### Properties of films that contain vanadium: density of states near the Fermi level, mean nearest-neighbour distance, work function and surface energy

This table gives calculated density of states near the Fermi level, mean nearest-neighbour distance, work function and surface energy for 8 films that contain vanadium. The calculations used r2SCAN and were run in VASP.

| crystal | crystal structure | film | DOS within 0.2 eV of the Fermi level (states/eV per atom) | mean nearest-neighbour distance (Å) | work function (eV) | surface energy (J/m²) |
|---|---|---|---|---|---|---|
| V2RuMo(110) | Heusler | 8.5 Å | 0.80 | 2.53 | 4.70 | 3.029 |
| V2SiC(11-20) | R-3m | 8.6 Å | 0.66 | 2.12 | 4.13 | 2.311 |
| TaVRu2(110) | P4/mmm | 4.1 Å | 1.19 | 2.54 | 4.52 | 2.751 |
| Nb2VCN2(110) | I4/mmm | 4.3 Å | 0.54 | 2.10 | 3.19 | 1.339 |
| VWGe4(110) | C2/m | 9.1 Å | 0.55 | 2.61 | 4.92 | 1.631 |
| VO2(001) | P4_2/mnm | 5.6 Å | 0.37 | 1.78 | 4.99 | 1.271 |
| HfVSi(100) | P4/nmm | 9.1 Å | 0.79 | 2.57 | 4.15 | 2.796 |
| VWSi2Ge2(110) | P4/mmm | 9.1 Å | 0.75 | 2.54 | 4.22 | 2.066 |

Values of the density of states near the Fermi level extend from 1.19 states/eV per atom in the case of TaVRu2(110) to 0.37 states/eV per atom in the case of VO2(001). As a rule, though with some exceptions, the density of states near the Fermi level is higher for crystals whose surface energy is higher. Against this tendency, the density of states near the Fermi level of V2RuMo(110) is lower than that of TaVRu2(110), 0.80 states/eV per atom as opposed to 1.19 states/eV per atom, even though V2RuMo(110) has the higher surface energy of the two (3.029 J/m² as opposed to 2.751 J/m²). A similar surface energy, 2.751 J/m² for TaVRu2(110) and 2.796 J/m² for HfVSi(100), does not imply a similar density of states near the Fermi level here, since the values are 1.19 states/eV per atom and 0.79 states/eV per atom.